# Calculated values of change in volume per atom, distance to the site's neighbours and substitution energy for point defects in crystals that contain aluminium

I ran PBEsol calculations in the unnamed code for 7 point defects in crystals that contain aluminium, and the table gives the change in volume per atom, distance to the site's neighbours and substitution energy that came out of them.

```
crystal,crystal structure,defect,change in volume (%),mean distance to neighbours (Å),substitution energy (eV)
TiAl3,Cu3Au type,"Ga-doped, cell of 64 atoms",-0.069,2.791,-0.04
Al2TeC,R3m,"Si-doped, cell of 64 atoms",0.001,1.821,0.79
Al2Ga4As5N,Pm,"Ge-doped, cell of 24 atoms",0.391,2.428,0.77
AlP,NiAs type,"Sn-doped, cell of 72 atoms",1.008,2.628,1.33
TiAl2,I4_1/amd,"Zr-doped, cell of 24 atoms",1.788,2.860,-0.12
MnAl12,Im-3,"Sn-doped, cell of 26 atoms",2.070,2.860,0.59
GaAlN2,P3m1,"Ge-doped, cell of 48 atoms",3.461,2.231,6.30
```

Crystals with a larger distance to the site's neighbours mostly have a lower substitution energy. The tendency does not hold for Sn-doped AlP and Si-doped Al2TeC. The distance to the site's neighbours of Sn-doped AlP is 2.628 Å and that of Si-doped Al2TeC is 1.821 Å, but the substitution energy of Sn-doped AlP, 1.33 eV, is higher than the 0.79 eV of Si-doped Al2TeC.

I treat the defects as neutral and give their energies for exchange of atoms with the pure elements.